# Calculated density of states near the Fermi level, surface energy and band gap of films that contain antimony

Collected here are the density of states near the Fermi level, surface energy and band gap of 10 films that contain antimony. None of the values is taken from experiment, since each was obtained in a PBEsol calculation with the unnamed code.

```
crystal         crystal structure    film  DOS within 0.2 eV of the Fermi level (states/eV per atom)  surface energy (J/m²)  band gap (eV)
Ti5AlSb2(101)              I4/mcm   9.2 Å                                                       1.24                    1.8          0.000
BaZnPdSb2(110)             P4/nmm   9.5 Å                                                       0.43                    0.7          0.000
CaSb2(100)                   Cmcm  11.4 Å                                                       0.47                    0.8          0.000
Ni3Sn2Sb2(001)               C2/m   5.1 Å                                                       0.57                    0.8          0.000
La2SbTe3(100)              P4/nmm   6.6 Å                                                       0.63                    0.9          0.000
NiSb2(010)                   Pnnm  15.7 Å                                                       0.48                    1.0          0.000
PaSb2(100)                 P4/nmm   4.3 Å                                                       1.01                    1.1          0.000
InNiPdSb(100)              Pmn2_1   3.6 Å                                                       0.67                    1.0          0.000
AlInSbN(11-20)               P3m1   9.7 Å                                                       0.12                    0.2          0.000
InAu3BiSb(010)             P2_1/m   8.2 Å                                                       0.34                    0.5          0.000
```

The density of states near the Fermi level and the surface energy broadly rise together: crystals whose density of states near the Fermi level is higher usually also have a higher surface energy. One pair that departs from this trend is La2SbTe3(100) and NiSb2(010). Although the density of states near the Fermi level of La2SbTe3(100) is higher (0.63 states/eV per atom compared with 0.48 states/eV per atom), its surface energy of 0.9 J/m² is lower than the 1.0 J/m² found for NiSb2(010).